Using VASP 6.6.1 with r2SCAN, we calculated the minimum direct gap and electron affinity of 9 films that contain sulfur. The table summarizes the values. Before these calculations, the structures were relaxed with PBEsol.

| crystal | crystal structure | film | minimum direct gap (eV) | electron affinity (eV) |
|---|---|---|---|---|
| BaSnS2(010) | P2_1/c | 18.0 Å | 2.134 | 1.8 |
| SrS(001) | rock salt | 12.0 Å | 2.878 | 1.9 |
| MgZnSeS(11-20) | R3m | 6.0 Å | 3.029 | 3.1 |
| Cd5TeSe2S2(100) | Imm2 | 4.3 Å | 2.413 | 3.6 |
| GeSnTeS(11-20) | R3m | 4.2 Å | 1.514 | 3.8 |
| AgGaS2(110) | I-42d | 10.0 Å | 2.123 | 4.1 |
| CdS(11-20) | wurtzite | 10.3 Å | 2.221 | 4.1 |
| Cd5SeS4(11-20) | R3m | 8.3 Å | 2.052 | 4.1 |
| TiSnS4(110) | Imma | 7.5 Å | 0.844 | 5.5 |

The minimum direct gap ranges from 0.844 eV for TiSnS4(110) to 3.029 eV for MgZnSeS(11-20). The electron affinity and the minimum direct gap mostly move in opposite directions. A crystal with a larger electron affinity usually has a smaller minimum direct gap. One exception: MgZnSeS(11-20) has a larger electron affinity than BaSnS2(010) (3.1 eV against 1.8 eV), while the minimum direct gap of MgZnSeS(11-20) is larger (3.029 eV against 2.134 eV). In the comparison of AgGaS2(110) with GeSnTeS(11-20), the tendency is broken as well. The electron affinity is 4.1 eV for AgGaS2(110) and 3.8 eV for GeSnTeS(11-20), so AgGaS2(110) has the larger electron affinity. The minimum direct gap of AgGaS2(110) is still larger, with 2.123 eV against 1.514 eV.